# Volume per atom, Young's modulus and Poisson's ratio of crystals of three elements: calculated values

Please find below the volume per atom, Young's modulus and Poisson's ratio of 9 crystals of three elements, which I calculated with PBE in VASP.

```
crystal   structure  volume per atom (Å³)  Young's modulus (GPa)  Poisson's ratio
Ti4C3N        Pm-3m                 10.01                 466.63           0.1991
TaAlO4         Cmmm                 10.62                 302.76           0.2605
AlNiCu2       F-43m                 12.11                 101.53           0.3854
InAlN2       Pmn2_1                 13.08                 204.80           0.2755
Sc3GaN4       P-43m                 13.96                 126.07           0.3522
Pt3IrSi4         Pm                 15.09                 208.63           0.3166
Sc3PbC        Pm-3m                 19.01                 181.54           0.1878
Ga4SbP3       P-43m                 22.94                 106.25           0.2295
NaAgS        I4/mmm                 28.45                  14.25           0.3932
```

At 28.45 Å³, the volume per atom of NaAgS is the largest in the table. That of Ti4C3N, at 10.01 Å³, is the smallest. The Young's modulus and the volume per atom tend to move in opposite directions: crystals with a higher Young's modulus mostly show a smaller volume per atom. For Pt3IrSi4 and AlNiCu2 the tendency is reversed. The Young's modulus is 208.63 GPa for Pt3IrSi4 and 101.53 GPa for AlNiCu2, while the volume per atom is 15.09 Å³ and 12.11 Å³, so that the volume per atom of Pt3IrSi4 is larger despite its higher Young's modulus.